Computed density of states near the Fermi level and maximum zone-centre phonon frequency without LO shift of crystals of space group Pm-3m

Below are density of states near the Fermi level and maximum zone-centre phonon frequency without LO shift for 7 crystals of space group Pm-3m. Every value comes from r2SCAN calculations done in GPAW.

<table>
<tr><th>crystal</th><th>DOS within 0.2 eV of the Fermi level (states/eV per atom)</th><th>max. phonon at Γ, no LO shift (cm⁻¹)</th></tr>
<tr><td>YB6</td><td>0.117</td><td>1350</td></tr>
<tr><td>LaB6</td><td>0.124</td><td>1261</td></tr>
<tr><td>Sc3SnC</td><td>0.480</td><td>503</td></tr>
<tr><td>Lu3TlC</td><td>0.079</td><td>412</td></tr>
<tr><td>Lu3AlC</td><td>0.121</td><td>411</td></tr>
<tr><td>Lu3InC</td><td>0.092</td><td>407</td></tr>
<tr><td>Sc3GeSn</td><td>0.549</td><td>396</td></tr>
</table>

No clear relation between density of states near the Fermi level and maximum zone-centre phonon frequency without LO shift shows up in this table. Sc3GeSn has the highest density of states near the Fermi level of the set, 0.549 states/eV per atom, while the lowest density of states near the Fermi level is that of Lu3TlC, 0.079 states/eV per atom.